## Volume per atom, density and formation energy for a set of crystals that contain tantalum

For 8 crystals that contain tantalum, the volume per atom, density and formation energy were calculated with r2SCAN using VASP 6.6.1. The values are given below. Unlike the other columns, the mean atomic mass is taken from the formula rather than from the calculations.

| crystal | structure | mean atomic mass (u) | volume per atom (Å³) | density (g/cm³) | formation energy (eV/atom) |
|---|---|---|---|---|---|
| TaNb5N6 | Amm2 | 60.79 | 10.85 | 9.30 | -1.3777 |
| TaWO4 | Pmmm | 71.46 | 11.45 | 10.36 | -2.3900 |
| YScTa2O8 | P2 | 51.98 | 12.24 | 7.05 | -3.5358 |
| TaSi2 | P6_222 | 79.04 | 14.43 | 9.09 | -0.4479 |
| TaNbP2 | Cm | 83.95 | 15.85 | 8.80 | -1.0562 |
| TaNb5P6 | P-6 | 69.28 | 18.03 | 6.38 | -0.5586 |
| TaNbAs4 | P2/c | 95.59 | 18.14 | 8.75 | -0.5810 |
| Ta2Br | C2/m | 147.27 | 19.47 | 12.56 | 0.1115 |

On the whole, mean atomic mass increases along with volume per atom: where the volume per atom is larger, the mean atomic mass is usually higher too. A counterexample is given by TaNb5P6 and TaSi2. Although TaNb5P6 has the larger volume per atom (18.03 Å³ against 14.43 Å³), a lower mean atomic mass is obtained for it (69.28 u against 79.04 u).